Table of minimum optical phonon frequency and elastic constant C13 for crystals that contain silicon

Calculations with PET-MAD-S 1.6, performed in UPET 0.3.1, provide the minimum optical phonon frequency and elastic constant C13 of the 15 crystals that contain silicon shown below.

| crystal | structure | min. optical phonon at Γ (cm⁻¹) | C13 (GPa) |
|---|---|---|---|
| ZnSiO3 | R3c | 125 | 111.5 |
| Si14GeC | P-42m | 118 | 64.1 |
| HfTaSiC | R3m | 114 | 153.1 |
| TiTa2Si2 | P4/mbm | 108 | 86.7 |
| Zr2RuSi | P6_3/mmc | 71 | 118.8 |
| V4SiC3 | P6_3/mmc | 70 | 127.2 |
| LaZn3Si2 | P6/mmm | 67 | 60.7 |
| Na2SrSiS4 | I-42m | 59 | 21.2 |
| TaSi8SnC10 | R3m | 53 | 76.5 |
| Si4Ge7Sn | P3m1 | 40 | 29.4 |
| Cu2HgSiSe4 | I-4 | 37 | 53.3 |
| Si4SnPbC4 | P3m1 | 30 | 14.8 |
| Si5Pb3 | P3m1 | 24 | 20.6 |
| Si2Sn3Pb3 | P3m1 | 23 | 26.5 |
| K2PtSi2 | P-3m1 | 23 | 2.1 |

Of the crystals listed, HfTaSiC has the highest elastic constant C13, at 153.1 GPa, and K2PtSi2 has the lowest, at 2.1 GPa. In most cases, a crystal with a higher minimum optical phonon frequency than another also has the higher elastic constant C13 of the two.

The tendency does not hold for Si14GeC and V4SiC3: Si14GeC has the higher minimum optical phonon frequency of the two, 118 cm⁻¹ against 70 cm⁻¹, but its elastic constant C13, 64.1 GPa, is lower than that of V4SiC3, 127.2 GPa. A further exception is Na2SrSiS4, whose minimum optical phonon frequency of 59 cm⁻¹ is higher than the 37 cm⁻¹ of Cu2HgSiSe4, yet whose elastic constant C13 of 21.2 GPa is lower than that of Cu2HgSiSe4 (53.3 GPa). For the 3 crystals that contain lead, the mean elastic constant C13 comes to 20.6 GPa, whereas the other crystals average 75.4 GPa.